## Computed values for crystals of two elements: Debye temperature, maximum zone-centre phonon frequency without LO shift, volume per atom and bulk modulus

The table below lists the calculated Debye temperature, maximum zone-centre phonon frequency without LO shift, volume per atom and bulk modulus of 11 crystals of two elements, obtained with LDA in VASP 6.6.1.

```
crystal             elastic Debye temperature (K)  max. phonon at Γ, no LO shift (cm⁻¹)  volume per atom (Å³)  bulk modulus (GPa)
Be5Co (F-43m)                             1037.64                               1010.28                  7.67              164.24
WO3 (ReO3 type)                            603.22                                602.85                 13.62              258.71
Al2Co (Cmmm)                               519.22                                479.05                 12.23              157.61
ZnO (rock salt)                            512.94                                249.51                  9.43              207.61
CeO2 (fluorite)                            488.55                                445.56                 12.85              206.03
NiMo3 (Pm-3n)                              466.13                                313.92                 13.84              286.59
ZnS (wurtzite)                             363.13                                348.25                 18.69               85.92
GeSe (R3m)                                 300.77                                125.06                 21.40               55.23
GeTe (R3m)                                 262.19                                124.63                 25.76               48.09
InAg3 (Cu3Au type)                         218.08                                166.27                 17.11              120.39
MgTe (wurtzite)                            181.61                                268.05                 32.51               38.82
```

Looking down the table, the crystals with a larger volume per atom mostly show a lower Debye temperature. WO3 does not fit this tendency: its volume per atom is larger than that of ZnO (13.62 Å³ against 9.43 Å³), yet its Debye temperature is higher (603.22 K against 512.94 K). The highest Debye temperature in the table belongs to Be5Co (1037.64 K), and the lowest to MgTe (181.61 K).